The density, minimum optical phonon frequency and minimum direct gap reported here for 7 crystals of space group P-4m2 are calculated values. I obtained them with PBEsol, as implemented in VASP 6.6.1, and list them in the table.

<table>
<tr><th>crystal</th><th>density (g/cm³)</th><th>min. optical phonon at Γ (cm⁻¹)</th><th>minimum direct gap (eV)</th></tr>
<tr><td>KLiH2S2</td><td>1.600</td><td>−206</td><td>3.01</td></tr>
<tr><td>Al3AgAs2Se2</td><td>4.377</td><td>36</td><td>1.00</td></tr>
<tr><td>LiIn3As2Se2</td><td>5.071</td><td>43</td><td>0.30</td></tr>
<tr><td>In3AsP2</td><td>5.064</td><td>44</td><td>0.21</td></tr>
<tr><td>KMgScN2</td><td>2.397</td><td>53</td><td>2.41</td></tr>
<tr><td>Al4Sb3P</td><td>3.896</td><td>54</td><td>0.72</td></tr>
<tr><td>AlB2N3</td><td>3.459</td><td>189</td><td>3.20</td></tr>
</table>

I observe a general tendency for the minimum direct gap to be smaller in crystals whose density is higher, with some exceptions. This does not hold for Al3AgAs2Se2 and Al4Sb3P. Although Al3AgAs2Se2 has the higher density (4.377 g/cm³ against 3.896 g/cm³), its minimum direct gap (1.00 eV) is larger than that of Al4Sb3P (0.72 eV).

In the phonon table, I list imaginary frequencies as negative numbers. Any negative entry therefore indicates that the structure is not stable in this form.